The values in the table were not taken from experiment but calculated with r2SCAN+rVV10 in VASP 6.6.1: they gave the ionisation energy and minimum direct gap of 12 sheets that contain antimony. The structures used here had first been relaxed with a different method, r2SCAN+D3(BJ).

| crystal | form | ionisation energy (eV) | minimum direct gap (eV) |
|---|---|---|---|
| SbAsO4 | single layer | 6.98 | 4.3 |
| Ge3Sb2O9 | single layer | 6.66 | 4.7 |
| SbAsI6 | single layer | 6.23 | 2.3 |
| BiSbTeSe2 | turned 180°, Se over Se | 5.71 | 1.2 |
| Sb2S3 | single layer | 5.63 | 1.7 |
| AgSbP2Se6 | 2 layers | 5.56 | 1.7 |
| Bi3SbTe6 | single layer | 5.44 | 1.3 |
| Sb2Se3 | 3 layers | 5.28 | 0.4 |
| Bi2Sb2Te5Se | 2 layers | 5.14 | 0.6 |
| Sb4Te5Se | single layer | 5.04 | 1.0 |
| Sb6Te7Se2 | 2 layers | 5.01 | 0.6 |
| BiSb5Te9 | 2 layers | 4.96 | 0.6 |

At one end of the range stood Ge3Sb2O9, with a minimum direct gap of 4.7 eV, the largest minimum direct gap in the table. At the other end stood Sb2Se3, with 0.4 eV. As a rule, though not without exceptions, the crystals with the higher ionisation energy were also those with the larger minimum direct gap. For BiSbTeSe2 compared with AgSbP2Se6, the tendency was reversed. The ionisation energy was 5.71 eV against 5.56 eV, while the minimum direct gap was 1.2 eV against 1.7 eV, so BiSbTeSe2 had the higher ionisation energy and still the smaller minimum direct gap. For the 6 entries that contain tellurium, the mean minimum direct gap came to 0.9 eV, whereas the other entries gave 2.5 eV.